For 6 crystals that contain oxygen, the table gives the density, mean nearest-neighbour distance and band gap as we calculate them with r2SCAN, using VASP. We take the mean atomic mass from the formula, not from the calculations.

| crystal | structure | density (g/cm³) | mean atomic mass (u) | mean nearest-neighbour distance (Å) | band gap (eV) |
|---|---|---|---|---|---|
| Na2TeO3 | P-3 | 4.090 | 36.9 | 2.0545 | 3.631 |
| Ba2LaRuO6 | P-1 | 6.468 | 61.1 | 2.1603 | 0.976 |
| ZrSi2O6 | Immm | 4.237 | 27.0 | 1.7370 | 2.694 |
| Sr2VAlO6 | Fm-3m | 5.288 | 34.9 | 2.0485 | 1.510 |
| K2WO4 | C2/m | 4.220 | 46.6 | 2.0434 | 5.211 |
| Ta3NbO10 | Pmm2 | 7.575 | 56.8 | 1.9300 | 2.225 |

Sorting the rows by density shows that the band gap mostly drops along the way, so a higher density tends to mean a smaller band gap. K2WO4 and Na2TeO3 go against this tendency: K2WO4 has the higher density (4.220 g/cm³ against 4.090 g/cm³), yet its band gap is larger, 5.211 eV against 3.631 eV.